For each of 9 films that contain carbon, the table gives the mean nearest-neighbour distance and surface energy as calculated with SevenNet-l3i5 in SevenNet 0.13.0.

\begin{tabular}{lrrrr}
\hline
crystal & crystal structure & film & mean nearest-neighbour distance (Å) & surface energy (J/m²) \\
\hline
TaSiC2(11-20) & P3m1 & 6.4 Å & 1.8955 & 1.74 \\
TiCrC2(11-20) & R-3m & 7.3 Å & 1.9985 & 2.61 \\
HfNbC2(010) & Pmmn & 9.1 Å & 2.2117 & 1.83 \\
Ta3CN2(010) & Cm & 5.9 Å & 2.0914 & 2.72 \\
Hf2Ti2CN(010) & Cmmm & 3.8 Å & 2.1171 & 1.82 \\
Y2C(11-20) & R-3m & 7.1 Å & 2.2852 & 1.00 \\
ZrHfC2(10-10) & R-3m & 5.7 Å & 2.1480 & 3.51 \\
Ti5WC6(100) & C2/m & 19.2 Å & 2.1357 & 1.83 \\
Mo2C(010) & Pbcn & 9.1 Å & 2.0556 & 3.23 \\
\hline
\end{tabular}

Of the crystals in the table, ZrHfC2(10-10) has the highest surface energy, at 3.51 J/m², and Y2C(11-20) has the lowest surface energy, at 1.00 J/m². The surface energy does not follow the mean nearest-neighbour distance in any clear way here. A pair with almost equal mean nearest-neighbour distance is ZrHfC2(10-10) and Ti5WC6(100), at 2.1480 Å and 2.1357 Å. Their surface energy differs clearly, at 3.51 J/m² and 1.83 J/m².